### Crystals of space group Fm-3m compared by minimum direct gaps

For 6 crystals of space group Fm-3m, the table gives minimum direct gaps. Everything in it was computed with AM05 in SIESTA 5.4.2. The atomic positions and cells were relaxed with r2SCAN first, and the calculations here were run on those structures. Mean atomic mass is just worked out from the formula, so it isn't a computed result like the other columns.

\begin{tabular}{lrr}
\hline
crystal & mean atomic mass (u) & minimum direct gap (eV) \\
\hline
Sr2TaInO6 & 56.70 & 4.158 \\
Sr2ZrSnO6 & 48.12 & 4.076 \\
Sr2NbInO6 & 47.90 & 3.634 \\
Ba2YNbO6 & 55.25 & 2.920 \\
Sr2VInO6 & 43.70 & 1.744 \\
Na3Sb & 47.68 & 0.488 \\
\hline
\end{tabular}

Of all the crystals listed, Sr2TaInO6 has the largest minimum direct gap and Na3Sb the smallest minimum direct gap: 4.158 eV and 0.488 eV, respectively. Crystals with a higher mean atomic mass mostly have a larger minimum direct gap as well, though not in every case. Ba2YNbO6 and Sr2ZrSnO6 go against it. The mean atomic mass of Ba2YNbO6 is higher than that of Sr2ZrSnO6 (55.25 u and 48.12 u), but the minimum direct gap of Ba2YNbO6 is smaller: 2.920 eV compared with 4.076 eV. With 48.12 u and 47.68 u, Sr2ZrSnO6 and Na3Sb are almost level in mean atomic mass. Their minimum direct gap is another matter: 4.076 eV against 0.488 eV.